In the following table, 11 films that contain oxygen are compared by their mean nearest-neighbour distance and band gap. These values come from calculations with PBEsol in the unnamed plane-wave code.

```json
[
  {"crystal": "SiGeO4(100)", "crystal structure": "Pmn2_1", "film": "4.2 Å", "mean nearest-neighbour distance (Å)": 1.688, "band gap (eV)": 0.4},
  {"crystal": "Ag2SeO4(001)", "crystal structure": "Fddd", "film": "15.7 Å", "mean nearest-neighbour distance (Å)": 1.849, "band gap (eV)": 0.4},
  {"crystal": "GaBiO3(001)", "crystal structure": "Pcca", "film": "14.9 Å", "mean nearest-neighbour distance (Å)": 1.904, "band gap (eV)": 1.9},
  {"crystal": "TiNbO4(100)", "crystal structure": "–", "film": "13 Å, O at the surface", "mean nearest-neighbour distance (Å)": 1.906, "band gap (eV)": 0.0},
  {"crystal": "Ca2Ti2MnO8(110)", "crystal structure": "C2/m", "film": "10.4 Å", "mean nearest-neighbour distance (Å)": 1.917, "band gap (eV)": 1.8},
  {"crystal": "K2Ge2Pb2O7(10-10)", "crystal structure": "P-3", "film": "10.0 Å", "mean nearest-neighbour distance (Å)": 1.957, "band gap (eV)": 2.5},
  {"crystal": "NaNbO3(11-20)", "crystal structure": "R3c", "film": "5.5 Å", "mean nearest-neighbour distance (Å)": 1.969, "band gap (eV)": 3.4},
  {"crystal": "HfO2(110)", "crystal structure": "Pca2_1", "film": "7.2 Å", "mean nearest-neighbour distance (Å)": 2.014, "band gap (eV)": 3.9},
  {"crystal": "Hf2CO(10-10)", "crystal structure": "R-3m", "film": "5.6 Å", "mean nearest-neighbour distance (Å)": 2.099, "band gap (eV)": 0.0},
  {"crystal": "Th2CeO6(001)", "crystal structure": "Immm", "film": "11.7 Å", "mean nearest-neighbour distance (Å)": 2.295, "band gap (eV)": 1.8},
  {"crystal": "Ba4P2O(110)", "crystal structure": "Cmce", "film": "9.7 Å", "mean nearest-neighbour distance (Å)": 2.751, "band gap (eV)": 1.0}
]
```

Among these crystals, the mean nearest-neighbour distance is largest for Ba4P2O(110) (2.751 Å) and smallest for SiGeO4(100) (1.688 Å). For this set of crystals, the mean nearest-neighbour distance does not follow the band gap in any obvious way.